Formation energy and band gap across crystals that contain yttrium

I ran PBE calculations in CP2K for 11 crystals that contain yttrium, and the table collects their formation energy and band gap. Not every crystal here is known to be makeable. Calculations like these don't answer that question, and some of the crystals exist only on paper.

```
crystal	structure	formation energy (eV/atom)	band gap (eV)
Y2MgZrO6	P2_1/c	-3.29	3.8
YTaPb2O6	Pmm2	-2.37	2.1
CsYSn2O6	I-42m	-1.73	0.5
Y4AlN5	C2/m	-1.51	0.4
Ba2YInTe5	Cmc2_1	-1.39	0.7
YSc4In3N8	Pm	-1.06	1.2
YScAl2Ga4N8	I-4m2	-0.89	1.7
Y2GaSn2Bi	Amm2	-0.49	0.0
YGa7P8	P3m1	-0.49	1.0
YGaIn2N4	Cm	-0.40	0.4
CaY6Au	P-6m2	0.01	0.0
```

Crystals with a larger band gap mostly have a lower formation energy, though not in every case. YScAl2Ga4N8 does not fit the trend. Compared with CsYSn2O6, its band gap is larger (1.7 eV against 0.5 eV), while its formation energy is higher (-0.89 eV/atom against -1.73 eV/atom). Averaged over the 3 crystals that contain oxygen, the band gap is 2.1 eV, against 0.7 eV for the rest.